**Maximum shift of a host atom and outward shift of the neighbours of cadmium vacancies**

This table shows the maximum shift of a host atom and outward shift of the neighbours of 16 cadmium vacancies. None of the values is measured: all were calculated in LAMMPS with Stillinger-Weber.

| crystal | crystal structure | defect | max. shift of a host atom (Å) | mean outward shift of neighbours (Å) |
|---|---|---|---|---|
| Cd5TeSeS3 | R3m | Cd vacancy (site 4 of 5), cell of 29 atoms | 0.072 | 0.051 |
| Cd3SeS2 | Imm2 | Cd vacancy (next to 2 S and 2 Se), cell of 29 atoms | 0.402 | −0.162 |
| ZnCd5Te5S | P3m1 | Cd vacancy (site 4 of 5), cell of 35 atoms | 0.244 | 0.180 |
| Cd4TeSe2S | Pm | Cd vacancy (site 3 of 4), cell of 31 atoms | 0.139 | 0.009 |
| Cd2TeS | R3m | Cd vacancy (next to 1 S and 3 Te), cell of 27 atoms | 0.463 | −0.294 |
| Zn3CdSe3S | R3m | Cd vacancy, cell of 31 atoms | 0.470 | −0.334 |
| Cd4Hg2Se5S | Cm | Cd vacancy (site 1 of 4), cell of 35 atoms | 0.588 | −0.531 |
| Zn2Cd2SeS3 | P3m1 | Cd vacancy (site 2 of 2), cell of 31 atoms | 0.419 | −0.296 |
| ZnCd2SeS2 | I-4m2 | Cd vacancy, cell of 29 atoms | 0.397 | −0.142 |
| Cd5TeSe2S2 | I-4m2 | Cd vacancy (next to 4 S), cell of 29 atoms | 0.072 | 0.067 |
| Cd3HgTe2Se2 | P3m1 | Cd vacancy (site 3 of 3), cell of 31 atoms | 0.070 | 0.042 |
| Zn2Cd4Se3S3 | P3m1 | Cd vacancy (site 4 of 4), cell of 35 atoms | 0.069 | 0.009 |
| ZnCd2Te3 | P3m1 | Cd vacancy (site 2 of 2), cell of 23 atoms | 0.611 | −0.534 |
| CdZnS2 | Pm | Cd vacancy (site 3 of 3), cell of 23 atoms | 0.411 | −0.262 |
| Cd6Se5S | P3m1 | Cd vacancy (site 6 of 6), cell of 35 atoms | 0.534 | −0.513 |
| Cd2HgS3 | P3m1 | Cd vacancy (site 1 of 4), cell of 35 atoms | 0.005 | −0.001 |

The outward shift of the neighbours of the Cd vacancy in ZnCd5Te5S, 0.180 Å, is the largest in the table, while that of the Cd vacancy in ZnCd2Te3, −0.534 Å, is the smallest. Crystals with a larger maximum shift of a host atom tend to have a smaller outward shift of the neighbours. The tendency is not without exceptions. Compare the Cd vacancy in ZnCd5Te5S with the Cd vacancy in Cd2HgS3: the maximum shift of a host atom of the Cd vacancy in ZnCd5Te5S, 0.244 Å, is larger than the 0.005 Å of the Cd vacancy in Cd2HgS3, and yet the outward shift of the neighbours of the Cd vacancy in ZnCd5Te5S, 0.180 Å, is larger than that of the Cd vacancy in Cd2HgS3, −0.001 Å.